Crystals of space group P-3m1 that contain oxygen and their net spin moment per atom, band gap and density

Below are 6 crystals of space group P-3m1 that contain oxygen. For each, the net spin moment per atom, band gap and density are given. The values come from PBEsol calculations in the unnamed plane-wave code. These calculations do not show whether all of these crystals can be made. Some exist only on paper.

| crystal | net moment per atom (μB) | band gap (eV) | density (g/cm³) |
|---|---|---|---|
| LaYFe2O6 | 0.81 | 0.00 | 5.56 |
| Sr2MnGeO6 | 0.30 | 1.31 | 5.36 |
| Sr2MnSiO6 | 0.30 | 1.33 | 4.97 |
| Ba2SrFe3O9 | 0.70 | 0.00 | 6.52 |
| Sr2MnSnO6 | 0.30 | 1.32 | 5.33 |
| LaYCo2O6 | 0.44 | 0.00 | 5.73 |

In most cases a higher density goes with a smaller band gap. This is a tendency, not a law. The band gap is not monotonic in Sr2MnSiO6 1.33 eV, Sr2MnGeO6 1.31 eV, Sr2MnSnO6 1.32 eV, although only one element changes down the group. The mean band gap is 1.32 eV for the 3 crystals that contain manganese, and 0.00 eV for the rest.